# Calculated minimum direct gap and effective electron mass for crystals that contain tantalum

The following 8 crystals that contain tantalum were calculated with RPBE in SIESTA 5.4.2, and the table reports their minimum direct gap and effective electron mass. Structural relaxation was carried out beforehand with PBE, and the resulting structures were used without further change.

| crystal | minimum direct gap (eV) | electron mass (mₑ) |
|---|---|---|
| Ta2O5 (Pmm2) | 2.6 | 0.571 |
| LiTa2AgO6 (Cmmm) | 1.7 | 0.429 |
| Ca2TaSbO6 (I4/m) | 1.7 | 0.537 |
| Y2TaNbO8 (P2) | 3.8 | 3.528 |
| NaLiTaNbO6 (R3) | 3.2 | 1.361 |
| YTaO4 (P2_1) | 3.4 | 1.553 |
| La2ScTaO7 (Cmmm) | 2.8 | 2.067 |
| La2TaAlO7 (Cmmm) | 0.8 | 0.294 |

The minimum direct gaps range from 0.8 eV for La2TaAlO7 to 3.8 eV for Y2TaNbO8. There is a general tendency for the effective electron mass to increase along with the minimum direct gap, with some departures from it. One departure concerns NaLiTaNbO6 and La2ScTaO7. The minimum direct gap is 3.2 eV for NaLiTaNbO6 and 2.8 eV for La2ScTaO7, while the effective electron mass is 1.361 mₑ and 2.067 mₑ respectively, so the effective electron mass of NaLiTaNbO6 is smaller despite the larger minimum direct gap.